**Distance to the site's neighbours and change in volume per atom of point defects in crystals that contain hafnium: calculated values**

The table lists the distance to the site's neighbours and change in volume per atom of 14 point defects in crystals that contain hafnium. I calculated all values with PET-OMat-S in UPET 0.3.1.

```
crystal     crystal structure                      defect  mean distance to neighbours (Å)  change in volume (%)
Hf2SiSnO8                Pmmm  Al-doped, cell of 36 atoms                            2.018                -2.127
HfSn3O8                  Pmmm   N-doped, cell of 24 atoms                            2.138                 1.013
HfTiN                    Cmmm  Zr-doped, cell of 24 atoms                            2.247                 0.315
Zr5HfN6                 P-6m2                     16.7% C                            2.292                 1.375
Zr2HfTi3N6               P3m1                     16.7% O                            2.297                 0.445
Hf3N4                   I-43d                    16.7% Mn                            2.313                 1.566
HfTiN2                 P4/mmm  Bi-doped, cell of 32 atoms                            2.339                 3.055
ZrHf2TiO8               P-4m2   P-doped, cell of 24 atoms                            2.366                 4.713
HfTiBN                    R3m                      25% Se                            2.493                 6.399
Ba2ZrHfO6              P4/mmm                    8.33% Cl                            2.539                 5.079
SrHfO3                   Pnma                     8.33% P                            2.551                 8.399
HfAl2             cubic Laves                      25% Au                            2.632                 0.940
Hf5Co4Ni               P4/mmm                      10% Sc                            2.747                -0.202
Hf5Ge3               P6_3/mcm  Zr-doped, cell of 32 atoms                            3.233                 0.214
```

The distance to the site's neighbours does not follow the change in volume per atom in any clear way here. Of the crystals in the table, Zr-doped Hf5Ge3 has the largest distance to the site's neighbours, at 3.233 Å, and Al-doped Hf2SiSnO8 has the smallest distance to the site's neighbours, at 2.018 Å.